# Transverse speed of sound, shear modulus and volume per atom of crystals of space group R-3m

Here we consider 14 crystals of space group R-3m and report their transverse speed of sound, shear modulus and volume per atom, which were calculated at the SevenNet-l3i5 level with SevenNet.

```json
[
  {"crystal": "Na4LiF5", "transverse speed of sound (km/s)": 3.11, "shear modulus (GPa)": 26, "volume per atom (Å³)": 12.04},
  {"crystal": "SiGe5N8", "transverse speed of sound (km/s)": 5.03, "shear modulus (GPa)": 152, "volume per atom (Å³)": 9.95},
  {"crystal": "Zr4SiO10", "transverse speed of sound (km/s)": 3.06, "shear modulus (GPa)": 54, "volume per atom (Å³)": 10.74},
  {"crystal": "Ti2Co3Ir3", "transverse speed of sound (km/s)": 2.44, "shear modulus (GPa)": 79, "volume per atom (Å³)": 13.36},
  {"crystal": "Sc2GeTe2Se2", "transverse speed of sound (km/s)": 1.23, "shear modulus (GPa)": 7, "volume per atom (Å³)": 29.79},
  {"crystal": "Mg2Al3GaO8", "transverse speed of sound (km/s)": 4.77, "shear modulus (GPa)": 88, "volume per atom (Å³)": 10.00},
  {"crystal": "Gd2SeS", "transverse speed of sound (km/s)": 2.03, "shear modulus (GPa)": 31, "volume per atom (Å³)": 23.48},
  {"crystal": "MgS2", "transverse speed of sound (km/s)": 2.17, "shear modulus (GPa)": 11, "volume per atom (Å³)": 20.98},
  {"crystal": "Ba3Zr2Nb2O12", "transverse speed of sound (km/s)": 4.02, "shear modulus (GPa)": 91, "volume per atom (Å³)": 15.12},
  {"crystal": "Pd3Bi2Se2", "transverse speed of sound (km/s)": 1.42, "shear modulus (GPa)": 20, "volume per atom (Å³)": 21.75},
  {"crystal": "AlInTe2", "transverse speed of sound (km/s)": 1.56, "shear modulus (GPa)": 14, "volume per atom (Å³)": 29.33},
  {"crystal": "Nb2W3", "transverse speed of sound (km/s)": 1.97, "shear modulus (GPa)": 57, "volume per atom (Å³)": 16.81},
  {"crystal": "Zr4HfO10", "transverse speed of sound (km/s)": 3.74, "shear modulus (GPa)": 96, "volume per atom (Å³)": 11.28},
  {"crystal": "Mn2HgIr4Ge", "transverse speed of sound (km/s)": 1.41, "shear modulus (GPa)": 32, "volume per atom (Å³)": 14.80}
]
```

A larger volume per atom generally goes along with a lower transverse speed of sound in this set. Among the departures from this tendency is Gd2SeS. Its volume per atom of 23.48 Å³ exceeds the 14.80 Å³ of Mn2HgIr4Ge, whereas its transverse speed of sound (2.03 km/s) is higher than the 1.41 km/s found for Mn2HgIr4Ge. If we separate the 3 crystals that contain selenium from the rest, their mean volume per atom is 25.01 Å³, against 14.95 Å³ for the others. Of all entries, Sc2GeTe2Se2 shows the largest volume per atom and SiGe5N8 the smallest.